Calculations with PBE, performed in the unnamed plane-wave code, provide the band gaps of 20 crystals of space group I-42m, which are shown in the table. Unlike the other columns, the mean atomic mass is not calculated but is fixed by the chemical formula. Measured band gaps are usually larger than those calculated with PBE.

\begin{tabular}{lrr}
\hline
crystal & band gap (eV) & mean atomic mass (u) \\
\hline
Al3InAs4 & 1.1 & 62 \\
Zn3BeTe4 & 1.6 & 89 \\
AlGa3Sb4 & 0.1 & 90 \\
Ga3InP4 & 1.2 & 56 \\
Rb2Tl4HgSn & 0.0 & 163 \\
GaAl3As4 & 1.3 & 56 \\
Zr2PdSi4Ge & 0.0 & 59 \\
BaCdCl4 & 3.7 & 65 \\
Mn3AlN4 & 0.0 & 31 \\
Be3Te4 & 0.0 & 77 \\
Ga4Sb3As & 0.0 & 90 \\
Mg3ZnS4 & 3.0 & 33 \\
AlB3P4 & 0.9 & 23 \\
AlIn3As4 & 0.0 & 84 \\
NaBI4 & 2.8 & 90 \\
Ga3BiO4 & 0.0 & 60 \\
AlN & 0.0 & 20 \\
Ga4As3P & 0.5 & 67 \\
GaIn3P4 & 0.6 & 67 \\
CdHg3S4 & 0.0 & 105 \\
\hline
\end{tabular}

Although Zn3BeTe4 and AlGa3Sb4 are almost equal in mean atomic mass, at 89 u and 90 u, their band gap differs markedly: 1.6 eV against 0.1 eV. For the crystals listed, the mean atomic mass and the band gap appear to vary independently of each other.